We calculated the net spin moments per atom of 6 crystals of space group P-6m2 that contain sulfur with r2SCAN+rVV10, using the unnamed code, and collected the results in the table below. The geometries come from an earlier relaxation with PBE+D3(BJ). The mean atomic mass needs no calculation of this kind, since the formula fixes it.

```
crystal   mean atomic mass (u)  net moment per atom (μB)
VReMo2S8                 57.13                       0.1
VWS4                     60.50                       0.2
VCoSe2S2                 55.32                       0.2
VGaSe2S2                 57.12                       0.3
VFeSe2S2                 54.81                       0.4
VMnSe2S2                 54.66                       0.6
```

Of all the crystals listed, VMnSe2S2 has the largest net spin moment per atom at 0.6 μB, while VReMo2S8 has the smallest at 0.1 μB. On the whole, the net spin moment per atom goes down as the mean atomic mass goes up: where the mean atomic mass is higher, the net spin moment per atom is mostly smaller. The trend does not hold for VWS4 and VReMo2S8. The mean atomic mass is 60.50 u for VWS4 and 57.13 u for VReMo2S8, while the net spin moment per atom is 0.2 μB for VWS4, which is larger than the 0.1 μB of VReMo2S8.